**Net spin moment per atom and formation energy of crystals of space group R-3m**

Calculation setup: PBE+U, code VASP. The table gives net spin moment per atom and formation energy for 17 crystals of space group R-3m.

```
crystal,net moment per atom (μB),formation energy (eV/atom)
Cs4CaMn3F12,0.2,-3.194
K2SrCo2F8,0.5,-2.926
Cs2Ni3PbF12,0.1,-2.515
BaSr4Mn5O15,0.6,-2.433
SrCr4O8,0.8,-2.356
CaCr3NiO8,0.6,-2.093
Na2MgMn3O8,0.6,-2.074
V3Cu3O8,0.1,-1.803
Li4Ni3SbO8,0.3,-1.802
Na3CrNi3O8,0.3,-1.492
Co3Cu3WO8,0.5,-1.170
CrCo3Ag3O8,0.1,-1.100
GdNi7Ag2Au2,0.4,-0.075
Gd2Cr3Co14,0.1,-0.011
Eu2Fe17C3,1.0,0.051
Gd5Mn2C6,2.7,0.407
EuOs12C6,0.4,0.676
```

Of all entries, EuOs12C6 has the highest formation energy, at 0.676 eV/atom. Cs4CaMn3F12 has the lowest, at -3.194 eV/atom. Knowing the formation energy of a crystal here tells you little about its net spin moment per atom.